**Computed lattice parameter a and density for a set of crystals of space group Pnma that contain boron**

Calculations with PET-OMat-S in UPET 0.3.1 supply the lattice parameter a and density of the 10 crystals of space group Pnma that contain boron gathered in the following table.

```
crystal	a (Å)	density (g/cm³)
Co3B	5.14	8.325
Co2NiB	5.19	8.314
Ni3B	5.19	8.268
CoB	5.22	7.454
Fe2NiB	5.34	7.793
FeB	5.37	6.944
MnCoB	5.40	7.597
MnB	5.47	6.516
NiB	5.47	7.173
TiB	6.11	4.561
```

As a rule, the lattice parameter a tends to be smaller where the density is higher. For Fe2NiB, the density of 7.793 g/cm³ exceeds the 7.454 g/cm³ of CoB, yet its lattice parameter a is larger, 5.34 Å against 5.22 Å, contrary to the trend. The 4 crystals that contain cobalt have a mean density of 7.922 g/cm³, the others one of 6.876 g/cm³. The density ranges from 4.561 g/cm³ for TiB to 8.325 g/cm³ for Co3B.